### Table of Young's modulus, elastic constant C13, elastic constant C44 and density for crystals that contain cobalt

The table lists the Young's modulus, elastic constant C13, elastic constant C44 and density of 14 crystals that contain cobalt, calculated with PET-OMat-S in UPET 0.3.1.

```
crystal       structure  Young's modulus (GPa)  C13 (GPa)  C44 (GPa)  density (g/cm³)
Co2BiP            P-6m2                   37.7       88.6          3              9.5
TiCoF6           P4/mmm                   84.9       26.2         18              3.0
Fe3Co4Ni2Sn3      P-3m1                   67.5      105.4         23              9.0
Al6Co2Ni          P-3m1                  113.6       84.6         43              4.1
Al2CoCu             R3m                  130.3       67.0         58              5.5
LuFeCoO4            R3m                  151.7      111.4         60              6.8
Al4CoPt3             R3                  196.2      122.1         73             11.0
MnFeCo3Pt3         R-3m                  236.1       65.9         77             13.6
Co7Ir             P-6m2                  257.4       92.8         85             10.9
Co6SiGe2            P-6                  220.3      114.5         95              8.5
Mn3Co3Pt2         P-4m2                  207.6      112.4        113             12.0
Al4CoNiRh2       P4/mmm                  156.8      151.4        115              7.0
TaCo2Ir          P4/mmm                  386.8      162.9        188             15.5
CoRu             P4/mmm                  339.3      181.1        198             10.9
```

Of all entries, CoRu has the highest elastic constant C44, at 198 GPa, and Co2BiP the lowest, at 3 GPa. Crystals with a higher elastic constant C44 mostly have a higher Young's modulus as well. Al4CoNiRh2 and MnFeCo3Pt3 do not fit. The elastic constant C44 is higher for Al4CoNiRh2 (115 GPa against 77 GPa), while the Young's modulus of Al4CoNiRh2 is lower (156.8 GPa against 236.1 GPa).